Each of the 10 films with (11-20) faces in the table was calculated with LDA in VASP 6.6.1, and the columns give the resulting electron affinity and minimum direct gap. These calculations start from structures relaxed with another method, r2SCAN.

```
crystal          crystal structure             film  electron affinity (eV)  minimum direct gap (eV)
Li2S(11-20)               P6_3/mmc            3.9 Å                   1.964                     2.92
Ba2Li2CS(11-20)              P-6m2            8.3 Å                   2.271                     0.15
SiGe3(11-20)                   R3m  4.0 Å, H-capped                   3.106                     2.04
SrCuAs(11-20)             P6_3/mmc            8.4 Å                   3.198                     0.46
SrZn2N2(11-20)               P-3m1            7.1 Å                   3.395                     0.34
Ga2PN(11-20)                   R3m            3.5 Å                   3.631                     2.44
Zn2TeS(11-20)                  R3m            8.1 Å                   3.959                     1.73
CdTe(11-20)               wurtzite           11.5 Å                   4.231                     1.33
GaInBiAs(11-20)                R3m           13.2 Å                   4.381                     0.24
B2PN(11-20)                    R3m            5.8 Å                   4.455                     1.13
```

The minimum direct gap does not follow the electron affinity in any clear way here. The electron affinity ranges from 1.964 eV for Li2S(11-20) to 4.455 eV for B2PN(11-20).